## Calculated bulk modulus, maximum zone-centre phonon frequency without LO shift, density and transverse speed of sound of crystals of two elements

Here we look at 8 crystals of two elements. Their bulk modulus, maximum zone-centre phonon frequency without LO shift, density and transverse speed of sound, given in the table, come from calculations with LDA carried out in CP2K 2026.2.

| crystal | structure | bulk modulus (GPa) | max. phonon at Γ, no LO shift (cm⁻¹) | density (g/cm³) | transverse speed of sound (km/s) |
|---|---|---|---|---|---|
| ZrN | rock salt | 287.93 | 515.0 | 7.560 | 4.8 |
| ZrC | rock salt | 254.04 | 451.6 | 6.889 | 5.1 |
| ScN | rock salt | 220.54 | 315.6 | 4.502 | 6.2 |
| CaB6 | Pm-3m | 155.61 | 1315.0 | 2.543 | 5.9 |
| Ti3Hg | Cu3Au type | 139.93 | 245.9 | 8.677 | 2.5 |
| AlP | wurtzite | 88.57 | 442.7 | 2.405 | 4.5 |
| ZnP4 | P2_1/c | 73.46 | 478.4 | 3.601 | 3.3 |
| Ca3Al | Fm-3m | 28.52 | 200.6 | 2.071 | 2.7 |

As a rule, though not without exceptions, a higher bulk modulus goes together with a higher density in this table. A case that runs against it is ZrC, whose bulk modulus of 254.04 GPa exceeds the 139.93 GPa of Ti3Hg, while its density of 6.889 g/cm³ is lower than the value for Ti3Hg, 8.677 g/cm³. The density ranges from 2.071 g/cm³ for Ca3Al up to 8.677 g/cm³ for Ti3Hg.

With LDA, volumes tend to come out slightly smaller than measured, and densities accordingly slightly too high.